# Maximum atomic spin moment and maximum gap near the Fermi level of zinc vacancies

All values in the table are calculated. They cover the maximum atomic spin moment and maximum gap near the Fermi level of 10 zinc vacancies and come from PBE runs in Quantum ESPRESSO.

| crystal | crystal structure | defect | max. spin moment of an atom (μB) | max. gap near the Fermi level (eV) |
|---|---|---|---|---|
| ZnO | rock salt | Zn vacancy, cell of 31 atoms | 0.13 | 0.9 |
| ZnSnO3 | R-3 | Zn vacancy, cell of 39 atoms | 0.17 | 1.5 |
| MgZnO2 | P3m1 | Zn vacancy (site 2 of 2), cell of 31 atoms | 0.38 | 1.7 |
| Mg3Zn2CdO6 | Pm | Zn vacancy (site 2 of 2), cell of 23 atoms | 0.41 | 1.4 |
| MgZn3O4 | P3m1 | Zn vacancy (site 2 of 3), cell of 31 atoms | 0.35 | 1.3 |
| MgZn2O3 | Cm | Zn vacancy (site 2 of 4), cell of 35 atoms | 0.26 | 1.7 |
| MgZnSn2O6 | R3 | Zn vacancy, cell of 39 atoms | 0.28 | 2.0 |
| Mg2ZnO3 | C2/m | Zn vacancy, cell of 35 atoms | 0.16 | 3.1 |
| MgZnCdO3 | P3m1 | Zn vacancy, cell of 23 atoms | 0.36 | 0.8 |
| MgZn5O6 | R3 | Zn vacancy (site 1 of 3), cell of 23 atoms | 0.36 | 1.3 |

The maximum gap near the Fermi level ranges from 0.8 eV for the Zn vacancy in MgZnCdO3 to 3.1 eV for the Zn vacancy in Mg2ZnO3. The values give no clear sign that maximum gap near the Fermi level and maximum atomic spin moment are connected in this set.